In the following table, 8 point defects in crystals that contain carbon are compared by their density of states near the Fermi level and defect formation energy. These values come from calculations with PBEsol in VASP.

```
crystal  crystal structure                                      defect  DOS within 0.4 eV of the Fermi level (states/eV per atom)  defect formation energy (eV)
Si5C                 P-6m2          Si-on-C antisite, cell of 36 atoms                                                      0.148                         -2.07
Si4GeC3                 Pm         Si-on-Ge antisite, cell of 32 atoms                                                      0.134                         -0.25
Ge3C                P6_3mc           Cu interstitial, cell of 33 atoms                                                      0.210                          1.78
ZrHfCN                P3m1           C-on-N antisite, cell of 36 atoms                                                      0.324                          2.34
Ti8C5                 R-3m   C vacancy (site 1 of 3), cell of 25 atoms                                                      0.617                          2.91
Zr2CO                 R-3m                Zr vacancy, cell of 27 atoms                                                      0.269                          3.40
TaNbC2                Pmm2                Nb vacancy, cell of 31 atoms                                                      0.574                          4.44
TaC                 P6_3mc  Ta vacancy (site 2 of 3), cell of 35 atoms                                                      0.412                          4.68
```

There is a general tendency for the density of states near the Fermi level and the defect formation energy to rise together, so a higher density of states near the Fermi level usually comes with a higher defect formation energy. The C vacancy in Ti8C5 departs from this tendency: its density of states near the Fermi level is higher than that of the Ta vacancy in TaC (0.617 states/eV per atom against 0.412 states/eV per atom), yet its defect formation energy is lower (2.91 eV against 4.68 eV).

Each defect is treated as neutral, and its energy is calculated for atoms exchanged with the pure elements.